**The density and volume per atom of crystals that contain palladium as calculated**

Here we gather the calculated density and volume per atom of 11 crystals that contain palladium. Every value was obtained with PET-OMat-S using UPET.

| crystal | density (g/cm³) | volume per atom (Å³) |
|---|---|---|
| Co2NiPd2 (R3m) | 10.09 | 12.813 |
| Co4Pd3 (C2/m) | 10.14 | 12.979 |
| NiCuPdSn (F-43m) | 9.77 | 14.757 |
| Zr2VPd3Si3 (Amm2) | 7.43 | 15.823 |
| LiMgAuPd (F-43m) | 8.53 | 16.287 |
| ZrHf2PdSi4 (Pm) | 8.15 | 16.985 |
| PdMoSi (half-Heusler) | 7.41 | 17.211 |
| Zr2PdPtSiGe (Pmm2) | 8.36 | 19.365 |
| InCu2Pd2SnBi2 (P3m1) | 9.67 | 21.288 |
| Nb2Pd3S8 (Pbam) | 4.51 | 21.571 |
| Y2Pd2SiTe (R3m) | 6.61 | 22.885 |

On the whole, the volume per atom and the density move in opposite directions: where the volume per atom is larger, the density is mostly lower, with some exceptions. InCu2Pd2SnBi2 and Zr2VPd3Si3 run against this tendency. InCu2Pd2SnBi2 has the larger volume per atom (21.288 Å³ against 15.823 Å³), while its density of 9.67 g/cm³ is higher than the 7.43 g/cm³ of Zr2VPd3Si3. At first sight one might expect InCu2Pd2SnBi2 to be less dense than Zr2VPd3Si3, because each of its atoms occupies more volume. Its atoms, however, are heavier on average, 123.9 u compared with 70.8 u, and because density is mean atomic mass over volume per atom, this is enough to make InCu2Pd2SnBi2 the denser crystal. It should be kept in mind that such calculations say nothing about whether every one of these crystals can be made. Some of them are known only on paper.